# Elastic constant C11, mean nearest-neighbour distance, Young's modulus and elastic constant C44 for crystals that contain mercury, as calculated

Here we collect 9 crystals that contain mercury together with their elastic constant C11, mean nearest-neighbour distance, Young's modulus and elastic constant C44. Every value was calculated with Stillinger-Weber, using LAMMPS 22 Jul 2025.

| crystal | structure | C11 (GPa) | mean nearest-neighbour distance (Å) | Young's modulus (GPa) | C44 (GPa) |
|---|---|---|---|---|---|
| Hg3Te2Se | P3m1 | 68 | 2.71 | 42 | 14 |
| Hg4Te2SeS | P3m1 | 70 | 2.65 | 44 | 15 |
| Zn3HgSe4 | P3m1 | 104 | 2.47 | 67 | 21 |
| HgCdSe2 | P3m1 | 87 | 2.62 | 64 | 22 |
| Cd5HgTe3S3 | P3m1 | 80 | 2.60 | 62 | 23 |
| Hg3TeS2 | I-4m2 | 75 | 2.59 | 48 | 24 |
| Cd5HgTeSe5 | P3m1 | 85 | 2.63 | 66 | 24 |
| Cd5Hg3SeS7 | P3m1 | 109 | 2.53 | 84 | 30 |
| Cd5HgSe3S3 | P3m1 | 104 | 2.56 | 83 | 30 |

Averaged over the 5 crystals that contain cadmium, the elastic constant C44 is 26 GPa, compared with 18 GPa for the remaining crystals. Crystals with a higher Young's modulus mostly have a higher elastic constant C44 as well. One exception: Zn3HgSe4 has a higher Young's modulus than Hg3TeS2 (67 GPa against 48 GPa), while its elastic constant C44 is lower (21 GPa against 24 GPa).